**Comparing crystals that contain indium by Young's modulus and formation energy**

The table brings together 15 crystals that contain indium and their Young's modulus and formation energy, every figure the result of a calculation with PBEsol, run in Quantum ESPRESSO.

| crystal | structure | Young's modulus (GPa) | formation energy (eV/atom) |
|---|---|---|---|
| Na3YIn2S6 | C2/m | 73 | -1.225 |
| GaInO3 | R-3 | 199 | -1.780 |
| RbInH4 | I-4m2 | 6 | -0.044 |
| YScIn2N4 | R-3m | 246 | -0.904 |
| AlInO3 | R32 | 235 | -2.302 |
| Y3InAg2 | P-3m1 | 69 | -0.425 |
| Zr3InN4 | Pm-3m | 294 | -1.319 |
| Ga2InCuO4 | P-6m2 | 171 | -1.453 |
| NbInPt | half-Heusler | 175 | -0.426 |
| In3Sb2P | Imm2 | 61 | -0.097 |
| GaInCu2Se4 | I-4 | 69 | -0.427 |
| Al4GaInP6 | C222 | 112 | -0.481 |
| In2Se2S | Cm | 32 | -0.495 |
| InNi | P6/mmm | 149 | -0.212 |
| Al2InAsP2 | Imm2 | 99 | -0.407 |

The Young's modulus and the formation energy pull in opposite directions for most of these crystals, a higher Young's modulus generally coming with a lower formation energy. One pair that breaks the pattern is InNi and In2Se2S. Although InNi has a higher Young's modulus (149 GPa, compared with 32 GPa for In2Se2S), its formation energy is higher (-0.212 eV/atom, compared with -0.495 eV/atom). Another pair that goes against the trend is NbInPt and Na3YIn2S6. Although NbInPt has a higher Young's modulus (175 GPa, against 73 GPa for Na3YIn2S6), its formation energy is higher: -0.426 eV/atom as opposed to -1.225 eV/atom. Those 3 crystals that contain oxygen come out at 202 GPa for the mean Young's modulus, and the remaining crystals at 115 GPa.